**A look at volume per atom and formation energy across crystals of space group Cmcm**

Below you'll find the volume per atom and formation energy of 18 crystals of space group Cmcm. Everything was calculated in VASP at the PBE level. Just to be clear, the mean atomic mass comes from the formula, not from the calculations.

```
crystal      volume per atom (Å³)  formation energy (eV/atom)  mean atomic mass (u)
RbK3Dy2Co                    51.8                       0.540                 83.81
YMg4Mn                       23.0                       0.075                 40.18
LaCr2Al8Tl2                  18.8                      -0.010                 66.73
CaC2                         13.1                      -0.071                 21.37
CaMn2Ga3                     18.2                      -0.197                 59.85
Pr3Al4Co4                    19.0                      -0.231                 69.67
La2MnZn4Pb                   22.5                      -0.289                100.18
Y5GaCo5                      19.2                      -0.300                 73.54
Cr3FeCo3B7                    8.3                      -0.325                 33.16
SmNiSn4                      24.1                      -0.343                113.98
CrMo3B3                      10.6                      -0.441                 53.18
Nd2Ga9Co3                    16.5                      -0.464                 78.06
NdAl2GaCo2                   16.6                      -0.471                 64.30
La2Ni3Si6                    17.5                      -0.558                 56.58
Tb3V2Ge3                     20.9                      -0.565                 99.57
TaFeB3                        8.8                      -0.575                 53.84
Dy3Ni2Si3                    18.2                      -0.824                 86.14
RbTbNiS3                     25.6                      -1.533                 66.55
```

Of all the crystals listed, RbK3Dy2Co comes out with the highest formation energy, 0.540 eV/atom, while RbTbNiS3 has the lowest, -1.533 eV/atom. As far as this table goes, formation energy and volume per atom look unrelated. Take the 4 crystals that contain nickel: mean formation energy -0.815 eV/atom. The others: mean formation energy -0.237 eV/atom.